# Crystals of three elements: density of states near the Fermi level and volume per atom

We calculated the density of states near the Fermi level and volume per atom of 7 crystals of three elements with AM05+SOC, using VASP 6.6.1. The results are shown in the table below.

```
crystal     structure  DOS within 0.2 eV of the Fermi level (states/eV per atom)  volume per atom (Å³)
Al2PtRu        P4/mmm                                                      0.171                  13.5
Al2PtMo        P4/mmm                                                      0.675                  14.4
Al2PtW         P4/mmm                                                      0.472                  14.4
MgCuSn   half-Heusler                                                      0.341                  19.5
MgZnSn   half-Heusler                                                      0.234                  21.5
MgAuSn   half-Heusler                                                      0.340                  21.9
MgAgSn   half-Heusler                                                      0.353                  22.3
```

If we compare the density of states near the Fermi level with the volume per atom, no clear pattern appears. Knowing one of them here does not tell us much about the other. The density of states near the Fermi level spans a range from 0.171 states/eV per atom for Al2PtRu up to 0.675 states/eV per atom for Al2PtMo. These are the lowest and highest values in the table. Look at the series MgCuSn 0.341 states/eV per atom, MgAgSn 0.353 states/eV per atom, MgAuSn 0.340 states/eV per atom. The crystals share all elements but one, and that one moves down a group. The density of states near the Fermi level changes along the way, but not always in the same direction.